The lattice parameter c and mean nearest-neighbour distance of crystals of space group P422

The table below lists the lattice parameter c and mean nearest-neighbour distance of 6 crystals of space group P422, all calculated with PBE in the unnamed plane-wave code.

```
crystal     c (Å)  mean nearest-neighbour distance (Å)
TaWTe8       6.88                                2.854
TaWSe8       6.38                                2.641
TaWS8        6.10                                2.305
NiPtRh2Pb8   5.84                                2.927
In8NiAg3     5.66                                2.836
In8Ni3Ag     5.56                                2.744
```

The largest mean nearest-neighbour distance in the table belongs to NiPtRh2Pb8 (2.927 Å), the smallest to TaWS8 (2.305 Å). In this set of crystals, knowing the lattice parameter c tells us little about the mean nearest-neighbour distance. The two show no clear connection.